# Crystals of three elements: minimum optical phonon frequency, density and mean nearest-neighbour distance

Listed are 15 crystals of three elements together with their minimum optical phonon frequency, density and mean nearest-neighbour distance. The numbers come from calculations with r2SCAN+D4, run in the unnamed code. No calculation is behind the mean atomic mass. It is fixed by the composition given in the formula.

```
crystal	structure	mean atomic mass (u)	min. optical phonon at Γ (cm⁻¹)	density (g/cm³)	mean nearest-neighbour distance (Å)
MgAl2O4	Imma	20.3	240.9	3.7	1.8372
MgBe2As2	P-3m1	38.4	105.4	4.1	2.3803
MgBe2N2	P-3m1	14.1	334.4	3.1	1.8452
Li4PH	I4_1/a	10.0	114.3	1.2	1.9888
Cd4SeS3	P3m1	78.1	18.6	5.0	2.5486
SrCu2O2	I4_1/amd	49.3	56.0	5.7	1.9532
In2AsP	P3m1	83.9	37.9	5.2	2.5797
Mg2SiO4	spinel	20.1	209.4	3.6	1.7748
ZnIn2O4	spinel	51.3	79.3	6.8	2.0628
Li4AsH	I4_1/a	17.3	90.3	1.9	1.9905
Ga2AsP	P3m1	61.3	55.2	4.8	2.3832
In2TeSe	R3m	109.1	37.0	5.5	2.7440
KBiO2	P4mm	70.0	152.0	6.7	2.3110
ZnCd2S3	Imm2	64.4	51.5	4.6	2.3972
Al2AsP	R3m	40.0	95.7	3.1	2.3873
```

By and large, the mean nearest-neighbour distance and the minimum optical phonon frequency move in opposite directions here: where the mean nearest-neighbour distance is larger, the minimum optical phonon frequency is usually lower. Compare MgBe2As2 with SrCu2O2. The mean nearest-neighbour distance is 2.3803 Å for MgBe2As2 and 1.9532 Å for SrCu2O2, so MgBe2As2 has the larger mean nearest-neighbour distance. Even so, its minimum optical phonon frequency is higher: 105.4 cm⁻¹ against 56.0 cm⁻¹. MgBe2N2 is another exception. Its mean nearest-neighbour distance is larger than that of Mg2SiO4 (1.8452 Å against 1.7748 Å), yet its minimum optical phonon frequency, at 334.4 cm⁻¹, is higher than the 209.4 cm⁻¹ of Mg2SiO4. The mean nearest-neighbour distance spans a range from 1.7748 Å for Mg2SiO4 up to 2.7440 Å for In2TeSe, which mark the smallest and largest values in the set.